**The density of states near the Fermi level, volume per atom and density of crystals of two elements from calculation**

The 10 crystals of two elements in the table were treated with HSE06 in the unnamed code, and their density of states near the Fermi level, volume per atom and density are given as calculated. The mean atomic mass is independent of the calculations, being determined by the formula.

| crystal | structure | DOS within 0.2 eV of the Fermi level (states/eV per atom) | mean atomic mass (u) | volume per atom (Å³) | density (g/cm³) |
|---|---|---|---|---|---|
| V7Ni | I4/mmm | 0.594 | 51.9 | 12.6 | 6.8 |
| Mo3N | P6_322 | 0.533 | 75.5 | 12.9 | 9.7 |
| V3Ge | Pm-3n | 0.997 | 56.4 | 13.1 | 7.1 |
| PtRu2 | Immm | 0.575 | 132.4 | 13.9 | 15.9 |
| Cu2Ag | I4/mmm | 0.228 | 78.3 | 14.0 | 9.3 |
| Al5Ru | Pmmm | 0.306 | 39.3 | 15.0 | 4.4 |
| TiAl3 | Cu3Au type | 0.492 | 32.2 | 15.5 | 3.5 |
| Nb3Ru | Fm-3m | 0.507 | 94.9 | 16.4 | 9.6 |
| InPd | CsCl type | 0.264 | 110.6 | 17.5 | 10.5 |
| Zr3N | P6_322 | 0.270 | 71.9 | 18.1 | 6.6 |

The volume per atom ranges from 12.6 Å³ for V7Ni to 18.1 Å³ for Zr3N. Crystals with a higher density of states near the Fermi level tend to have a smaller volume per atom. Compared with Cu2Ag, Nb3Ru has a higher density of states near the Fermi level (0.507 states/eV per atom against 0.228 states/eV per atom) but a larger volume per atom (16.4 Å³ against 14.0 Å³), contrary to the trend.